**Table of ionisation energy, electron affinity and minimum direct gap for films with (010) faces**

Calculations with r2SCAN, run in VASP 6.6.1, provide the ionisation energy, electron affinity and minimum direct gap of the 10 films with (010) faces below.

```
crystal           crystal structure    film  ionisation energy (eV)  electron affinity (eV)  minimum direct gap (eV)
Ge2BiSbTe5(010)                  Cm   9.1 Å                     4.7                    4.50                     0.21
AlGaIn4N6(010)                   Cm  15.3 Å                     5.3                    4.31                     0.98
ZrHfO4(010)                      Pc  15.1 Å                     7.3                    3.36                     4.03
Sc2Ge2Te4Se(010)                 Cm  11.5 Å                     5.1                    3.77                     1.45
Sn2Te5(010)                    C2/m  10.7 Å                     4.7                    4.17                     0.53
CsO(010)                       Immm   9.5 Å                     2.4                    0.79                     1.62
CuAgS(010)                     Cmcm  13.4 Å                     4.9                    4.38                     0.93
Al4GaSb4As(010)                  Cm   4.3 Å                     5.4                    3.67                     1.78
Sr3As4(010)                    Fdd2   8.9 Å                     3.4                    2.48                     0.98
Al2GaSb2As(010)                Imm2  19.1 Å                     5.0                    4.24                     0.98
```

Ge2BiSbTe5(010) shows the largest electron affinity in the table, at 4.50 eV, while CsO(010) shows the smallest electron affinity, at 0.79 eV. Crystals with a larger electron affinity tend to have a smaller minimum direct gap, though not in every case. Against the trend, the minimum direct gap of AlGaIn4N6(010) is larger than that of Sn2Te5(010), 0.98 eV against 0.53 eV, although its electron affinity is larger, 4.31 eV against 4.17 eV.